Below are 8 point defects in crystals that contain molybdenum with their change in volume per atom and maximum gap near the Fermi level, all computed at the LDA level using CP2K.

\begin{tabular}{lrrrr}
\hline
crystal & crystal structure & defect & change in volume (\%) & max. gap near the Fermi level (eV) \\
\hline
Mo3SeS5 & Cm & 10\% Cl & -0.125 & 0.588 \\
MoSeS & R3m & 25\% Cl & -1.991 & 0.479 \\
Mo4Se5S3 & P3m1 & 6.67\% P & -1.472 & 0.445 \\
Mo2SeS3 & P3m1 & 8.33\% Sb & 1.575 & 0.376 \\
MoS2 & P6\_3/mmc & I-doped, cell of 24 atoms & 3.801 & 0.323 \\
MoTeSe & P-6m2 & As-doped, cell of 24 atoms & -1.604 & 0.275 \\
Mo4Te6SeS & Pm & 8.33\% Sb & -1.775 & 0.257 \\
Mo2TeSeS2 & P3m1 & Bi-doped, cell of 24 atoms & 1.302 & 0.202 \\
\hline
\end{tabular}

Comparing change in volume per atom with maximum gap near the Fermi level across the table reveals no clear pattern.